# Computed longitudinal speed of sound, density, band gap and bulk modulus of crystals that contain barium

The table lists longitudinal speed of sound, density, band gap and bulk modulus for 12 crystals that contain barium. All values were calculated with LDA in GPAW 26.7.0.

| crystal | structure | longitudinal speed of sound (km/s) | density (g/cm³) | band gap (eV) | bulk modulus (GPa) |
|---|---|---|---|---|---|
| BaIn3 | Cu3Au type | 3.2 | 7.05 | 0.0 | 41.4 |
| BaMg2Bi2 | P-3m1 | 3.4 | 6.21 | 0.7 | 38.5 |
| BaCaPt3O8 | R3m | 4.7 | 8.28 | 0.5 | 129.5 |
| BaMg2As2 | P-3m1 | 4.8 | 4.34 | 1.0 | 52.5 |
| BaSrLi2P2 | Imm2 | 5.1 | 3.68 | 1.0 | 48.6 |
| BaPbO3 | cubic perovskite | 5.2 | 8.60 | 0.0 | 132.3 |
| Ba2TaAsO6 | Fm-3m | 6.0 | 7.57 | 2.2 | 164.9 |
| BaSnO3 | cubic perovskite | 6.4 | 7.43 | 1.2 | 166.5 |
| BaSrZrSnO6 | F-43m | 6.9 | 6.50 | 4.6 | 174.4 |
| Ba2TiSnO6 | Fm-3m | 6.9 | 6.91 | 3.1 | 180.5 |
| BaSrZrTiO6 | F-43m | 7.5 | 5.94 | 2.4 | 187.1 |
| BaSrNbAlO6 | F-43m | 7.5 | 6.20 | 3.1 | 191.2 |

With a longitudinal speed of sound of 5.1 km/s, BaSrLi2P2 nearly matches BaPbO3 at 5.2 km/s. The bulk modulus is 48.6 GPa for BaSrLi2P2 but 132.3 GPa for BaPbO3. Sorting by the longitudinal speed of sound roughly sorts the crystals by the bulk modulus as well, in the same direction. One exception involves BaSrLi2P2 and BaCaPt3O8. Of the two, BaSrLi2P2 has the higher longitudinal speed of sound, 5.1 km/s to 4.7 km/s. Its bulk modulus, at 48.6 GPa, is lower than the 129.5 GPa of BaCaPt3O8. For the 8 crystals that contain oxygen, the mean longitudinal speed of sound is 6.4 km/s. For the rest it is 4.1 km/s.